We calculate the volume per atom and density of 12 crystals of three elements with PBEsol, running VASP, and collect the results in this table. The calculations do not produce the mean atomic mass. We compute it from the formula.

```
crystal  structure  volume per atom (Å³)  density (g/cm³)  mean atomic mass (u)
SrCaHg2    Heusler                 28.08            7.820                132.22
ScGaP2       P-4m2                 22.66            3.236                 44.16
TlAuS2    P6_3/mmc                 20.54            9.408                116.37
V3BiSb        R-3m                 17.68            9.082                 96.71
TaNbW2          Pm                 16.48           16.162                160.38
TiAl2Pt     Pmc2_1                 15.08            8.176                 74.23
VNiAu         Imm2                 13.25           12.805                102.20
Ta3NbC3        R3m                 12.15           13.116                 95.97
LiV2O5        Pmmn                 11.42            3.431                 23.60
ZrNbN2        Imma                 11.11            7.924                 53.04
TaSi4C5       P3m1                 11.07            5.300                 35.33
NiCu2O4       Imma                  9.70            6.111                 35.68
```

As a rule, though not without exceptions, the volume per atom is larger where the mean atomic mass is higher. VNiAu and ScGaP2 run against this tendency: VNiAu has the higher mean atomic mass (102.20 u against 44.16 u), yet its volume per atom is smaller (13.25 Å³ against 22.66 Å³). The volume per atom ranges from 9.70 Å³ for NiCu2O4 to 28.08 Å³ for SrCaHg2.